Using CP2K at the LDA level, we calculated the mean nearest-neighbour distance and density of 16 crystals that contain tin. The values are listed below. Note the mean atomic mass column: it comes straight from the formula rather than from the calculations. Volumes calculated with LDA are generally slightly smaller than measured values, which leads to densities that are slightly too high.

| crystal | structure | mean nearest-neighbour distance (Å) | density (g/cm³) | mean atomic mass (u) |
|---|---|---|---|---|
| CdSnO3 | R-3 | 2.0647 | 7.34 | 55.8 |
| Sn2BiSb3Te8 | Pm | 3.0355 | 6.90 | 130.9 |
| ZnIn2SnO6 | P-6m2 | 2.0214 | 6.82 | 51.0 |
| Ti2SnC | P6_3/mmc | 2.3039 | 6.65 | 56.6 |
| MoSnTe2S2 | P-6m2 | 2.6602 | 6.56 | 89.0 |
| GeSnSb2Te5 | Cm | 2.8773 | 6.42 | 119.2 |
| CdSn5Se6 | Cmm2 | 2.8156 | 6.34 | 98.3 |
| GeSn3Se8 | P2/m | 2.6415 | 6.13 | 88.4 |
| SnP | I4mm | 2.5696 | 5.85 | 74.8 |
| Na2ZnSnO4 | C2/m | 2.1274 | 5.59 | 36.8 |
| CdSnI2Br2 | C2/m | 2.8758 | 5.33 | 107.5 |
| Si4Ge6SnPb | Pmm2 | 2.4063 | 5.31 | 72.8 |
| MgSn3S4 | Pm-3m | 2.7977 | 4.82 | 63.6 |
| Si7Sn | R3 | 2.3564 | 3.46 | 39.4 |
| Rb2Sn2BrCl5 | Cmmm | 2.8643 | 3.38 | 66.6 |
| Si5Sn | C2/m | 2.3587 | 3.34 | 43.2 |

Sn2BiSb3Te8 has the largest mean nearest-neighbour distance in the table, at 3.0355 Å, whereas the smallest mean nearest-neighbour distance belongs to ZnIn2SnO6, at 2.0214 Å. On the whole, the mean atomic mass is higher where the mean nearest-neighbour distance is larger. The trend does not hold everywhere. Compare MgSn3S4 and SnP, with a mean nearest-neighbour distance of 2.7977 Å and 2.5696 Å respectively. Although MgSn3S4 has the larger mean nearest-neighbour distance, its mean atomic mass of 63.6 u is lower than the 74.8 u found for SnP. A further exception is Si7Sn compared with CdSnO3: Si7Sn has the larger mean nearest-neighbour distance (2.3564 Å against 2.0647 Å), yet its mean atomic mass is lower (39.4 u against 55.8 u). The mean nearest-neighbour distance hardly distinguishes CdSnI2Br2 from Rb2Sn2BrCl5, with 2.8758 Å against 2.8643 Å. The mean atomic mass, by contrast, is 107.5 u for CdSnI2Br2 and 66.6 u for Rb2Sn2BrCl5.